Volume per atom, elastic constant C44 and elastic constant C11 of crystals that contain zinc from calculation

Here I collect 11 crystals that contain zinc and give their volume per atom, elastic constant C44 and elastic constant C11, each calculated with PET-OMat-S using UPET.

```
crystal       structure  volume per atom (Å³)  C44 (GPa)  C11 (GPa)
YZnFeO4             R3m                  12.9      61.54     221.18
MgZn2Pd         Heusler                  15.4      71.74      87.90
Zn2HgTe3          I-4m2                  31.8      26.06      67.92
MgZnNi2         Heusler                  12.8      86.62     114.99
Zn4CdSe3S2        I-4m2                  23.3      34.31      98.49
TaZn2       cubic Laves                  15.0      84.02     278.34
Zn2Ni6C           Fm-3m                  10.8      91.38     258.57
LuMgZn3In3        P-4m2                  20.8      13.82      69.04
Hf2ZnC         P6_3/mmc                  16.5      51.03     260.17
MgZn3Cd2O6         P3m1                  13.8      29.78     150.47
Zn5CdSeS5          P3m1                  21.7      24.86     101.34
```

A higher elastic constant C44 usually goes with a smaller volume per atom here. Compare MgZn2Pd with MgZn3Cd2O6. Although MgZn2Pd has the higher elastic constant C44, 71.74 GPa against 29.78 GPa, its volume per atom of 15.4 Å³ is larger than that of MgZn3Cd2O6, 13.8 Å³. Another case I want to point out involves Zn2HgTe3 and LuMgZn3In3. I obtain an elastic constant C44 of 26.06 GPa for Zn2HgTe3 and 13.82 GPa for LuMgZn3In3, so Zn2HgTe3 has the higher elastic constant C44. The volume per atom of Zn2HgTe3, however, is larger, with 31.8 Å³ for Zn2HgTe3 against 20.8 Å³ for LuMgZn3In3. The mean elastic constant C44 is 29.65 GPa for the 3 crystals that contain cadmium and 60.78 GPa for all other crystals here.